### Crystals of space group R-3m compared by density and effective electron mass

This memo covers 11 crystals of space group R-3m. Their density and effective electron mass come from SCAN calculations run in VASP and are given in the table that follows.

| crystal | density (g/cm³) | electron mass (mₑ) |
|---|---|---|
| ZrHfO4 | 8.6 | 0.9 |
| ScAuO2 | 8.3 | 0.4 |
| InAlN2 | 6.8 | 0.2 |
| ScInN2 | 6.5 | 0.7 |
| InCuO2 | 6.4 | 0.5 |
| GaCuO2 | 6.3 | 0.5 |
| RbBiSe2 | 5.8 | 0.2 |
| YAlN2 | 5.3 | 0.3 |
| AlCuO2 | 5.2 | 0.7 |
| CuScO2 | 4.6 | 0.7 |
| B6O | 2.6 | 0.3 |

There is no clear connection here between density and effective electron mass. YAlN2 and AlCuO2 are close in density, at 5.3 g/cm³ and 5.2 g/cm³, while their effective electron mass differs noticeably: 0.3 mₑ for YAlN2, 0.7 mₑ for AlCuO2.